The table below contains 11 crystals of space group R3m that contain sulfur, together with their density of states near the Fermi level and formation energy as calculated in CP2K with LDA.

```
crystal,DOS within 0.2 eV of the Fermi level (states/eV per atom),formation energy (eV/atom)
ZrSeS,0.2,-1.42
TiZnPbS4,0.4,-0.90
NiS,0.5,-0.59
ZnSiPbS4,0.2,-0.50
ZnSnPbS4,0.3,-0.49
In2TeSeS,0.2,-0.45
In2GeTe3S,0.2,-0.30
GaHgSeS,0.5,-0.22
CuBiS2,0.5,-0.18
GaAgSeS,0.3,-0.14
Al2CS,0.1,-0.01
```

The formation energy and the density of states near the Fermi level show no clear relation in this table. The formation energy is highest for Al2CS, at -0.01 eV/atom, and lowest for ZrSeS, at -1.42 eV/atom.